I used UPET with PET-MAD-S 1.6 to calculate the volume per atom and density of the 9 crystals of space group I4/mmm in this table. I did not calculate the mean atomic mass. It is fixed by the formula of each crystal.

| crystal | volume per atom (Å³) | density (g/cm³) | mean atomic mass (u) |
|---|---|---|---|
| LaPd2As2 | 19.51 | 8.54 | 100 |
| Nb2Ru | 16.64 | 9.54 | 96 |
| AuPt2 | 16.11 | 20.17 | 196 |
| ZrHf4N5 | 11.73 | 12.39 | 88 |
| BaZn2As2 | 23.08 | 6.01 | 84 |
| CaNi2As2 | 16.34 | 6.24 | 61 |
| TaNb2C3 | 11.27 | 9.89 | 67 |
| K3ScCl4F2 | 35.85 | 1.58 | 34 |
| PdPt2 | 15.24 | 18.03 | 166 |

On the whole, the volume per atom is smaller where the density is higher. AuPt2 and TaNb2C3 go against this. AuPt2 has the higher density of the two, 20.17 g/cm³ compared with 9.89 g/cm³, but its volume per atom, 16.11 Å³, is larger than the 11.27 Å³ of TaNb2C3. The heavier atoms of AuPt2, 196 u on average against 67 u for TaNb2C3, make it the denser crystal, even with its larger volume per atom. Density is mean atomic mass over volume per atom, so nothing else is needed to explain this.